Calculated minimum optical phonon frequency, mean nearest-neighbour distance and maximum zone-centre phonon frequency without LO shift of crystals that contain aluminium

The minimum optical phonon frequency, mean nearest-neighbour distance and maximum zone-centre phonon frequency without LO shift of 8 crystals that contain aluminium are shown below. They were computed with UPET at the PET-OMat-S level.

```
crystal      structure  min. optical phonon at Γ (cm⁻¹)  mean nearest-neighbour distance (Å)  max. phonon at Γ, no LO shift (cm⁻¹)
Al6In             C2/m                               43                                 2.85                                305.62
LiAl4Au           Cccm                              -75                                 2.63                                539.99
Al2GaIn2N5          C2                              143                                 1.97                                684.42
Al6CoPt5          Cmmm                              -41                                 2.58                                375.27
TiAl3Co4         Im-3m                              172                                 2.50                                364.08
AlGaIn2AsN3         Cm                               62                                 2.08                                624.87
Ti4Al3Ru         Im-3m                             -102                                 2.74                                364.92
Li2AlNiO4         C2/m                             -206                                 1.94                                590.17
```

These crystals show no clear trend in the mean nearest-neighbour distance with the minimum optical phonon frequency. Of the crystals in the table, TiAl3Co4 has the highest minimum optical phonon frequency, at 172 cm⁻¹. Li2AlNiO4 has the lowest, at -206 cm⁻¹. The 3 crystals that contain indium have a mean minimum optical phonon frequency of 83 cm⁻¹. The others have a mean of -50 cm⁻¹. The phonon frequencies are given in the table. Any negative entry is an imaginary frequency. Such a frequency indicates that the structure is not stable in this form.